Sheets that contain cobalt: maximum atomic spin moment, mean nearest-neighbour distance and work function

This table gathers calculated maximum atomic spin moment, mean nearest-neighbour distance and work function for 7 sheets that contain cobalt. The calculations were done in SIESTA 5.4.2 with PBEsol.

| crystal | max. spin moment of an atom (μB) | mean nearest-neighbour distance (Å) | work function (eV) |
|---|---|---|---|
| CoCl2 | 2.47 | 2.3903 | 5.8 |
| CoBrCl | 2.43 | 2.4340 | 5.6 |
| CoNiBr4 | 2.42 | 2.5234 | 5.7 |
| CoBr2 | 2.39 | 2.5326 | 5.4 |
| CoPtBr4 | 2.25 | 2.5408 | 5.0 |
| CoPdBr4 | 2.35 | 2.5470 | 5.4 |
| MnCoBr4 | 4.53 | 2.5816 | 5.7 |

Crystals with a larger maximum atomic spin moment mostly have a larger work function as well. The tendency does not hold everywhere. Compare CoBrCl and CoNiBr4: the maximum atomic spin moment is 2.43 μB for CoBrCl and 2.42 μB for CoNiBr4, while the work function is 5.6 eV for CoBrCl and 5.7 eV for CoNiBr4, so the work function of CoBrCl is smaller. The largest work function belongs to CoCl2 (5.8 eV). The smallest work function belongs to CoPtBr4 (5.0 eV).